**Density of states near the Fermi level and formation energy of crystals that contain cobalt**

Table 1 gives calculated values of density of states near the Fermi level and formation energy for 11 crystals that contain cobalt. The calculations used PBEsol and were run in GPAW. The mean atomic mass is included for reference. It is obtained from the formula rather than computed.

```
crystal,structure,mean atomic mass (u),DOS within 0.2 eV of the Fermi level (states/eV per atom),formation energy (eV/atom)
Sr2CoCuO6,P4/mmm,39,0.63,-1.587
Al3CoNi,Imm2,40,0.61,-0.289
ZrInFeCo,F-43m,80,0.33,-0.221
Co2ReSi,Heusler,83,1.70,0.043
Mn3Co4Ni,Amm2,57,1.60,0.020
Al2CoNi,Pmma,43,0.56,-0.626
CoSbSe3,P4mm,84,0.81,-0.059
Ti2CoPdSi4,Pm,47,0.37,-0.533
Co3RuSi4,R3,49,0.60,-0.665
Fe6CoGe,P4/mmm,58,0.81,-0.069
CoNiSi,P3m1,49,0.73,-0.517
```

Of the crystals listed, Co2ReSi has the highest density of states near the Fermi level, at 1.70 states/eV per atom. The lowest density of states near the Fermi level belongs to ZrInFeCo, at 0.33 states/eV per atom. In most cases, a higher density of states near the Fermi level goes with a higher formation energy. Sr2CoCuO6 runs against this tendency when compared with ZrInFeCo. Its density of states near the Fermi level is higher, with 0.63 states/eV per atom as opposed to 0.33 states/eV per atom. Its formation energy, however, is lower, with −1.587 eV/atom as opposed to −0.221 eV/atom.